The table below lists the volumes per atom of 11 crystals that contain lead, as calculated with PBEsol in VASP 6.6.1. The mean atomic mass was determined from the chemical formula and not from the calculations.

```
crystal,structure,volume per atom (Å³),mean atomic mass (u)
Pt2SnPb7,Cm,26.40,195.9
BaPb3Te4,Pm-3m,35.70,158.7
BaSr2PbO,P4/mmm,28.87,107.2
HgSnPbS3,I4mm,23.46,103.8
BaPbBr6,R-3m,34.22,103.0
Ge4PbTe2Se3,I4mm,25.48,99.0
Cd5PbSe4S2,Cm,28.49,95.8
SiGe6Pb,Amm2,24.77,83.9
Si2SnPbC2,Imm2,16.97,67.7
Zn2GePbP4,I-4,21.54,66.8
Sr2SnPbO6,Pmm2,14.41,59.7
```

- No crystal in the table exceeded BaPb3Te4 in volume per atom (35.70 Å³), and none fell below Sr2SnPbO6 (14.41 Å³).
- The table showed a tendency for the volume per atom to be larger in crystals where the mean atomic mass was higher.
- Compared with BaPbBr6, Pt2SnPb7 had a higher mean atomic mass, 195.9 u against 103.0 u, and yet a smaller volume per atom, 26.40 Å³ against 34.22 Å³, contrary to the tendency.
- The volume per atom of HgSnPbS3 was 23.46 Å³ and that of BaPbBr6 was 34.22 Å³, a clear difference, while their mean atomic mass was nearly equal at 103.8 u and 103.0 u.